## Crystals that contain lanthanum compared by band gaps

For 7 crystals that contain lanthanum, the table gives band gaps. Everything in it was computed with LDA in Quantum ESPRESSO 7.5. The crystal structures were relaxed beforehand with a different method, r2SCAN. The mean atomic mass doesn't come out of the calculations at all. It is fixed by the formula.

| crystal | structure | band gap (eV) | mean atomic mass (u) |
|---|---|---|---|
| NaLaZr2O6 | Imm2 | 3.67 | 44.0 |
| La2BeSb2Te | P-6m2 | 0.57 | 109.7 |
| La2BeSb2Se | P-6m2 | 0.36 | 101.6 |
| La2BeSb2S | P-6m2 | 0.18 | 93.7 |
| LaFe2Ge2 | I4/mmm | 0.00 | 79.2 |
| Ba2LaCu3O7 | Pmmm | 0.00 | 55.1 |
| LaInPt | P-62m | 0.00 | 149.6 |

As far as this table goes, the mean atomic mass doesn't follow the band gap in any consistent way.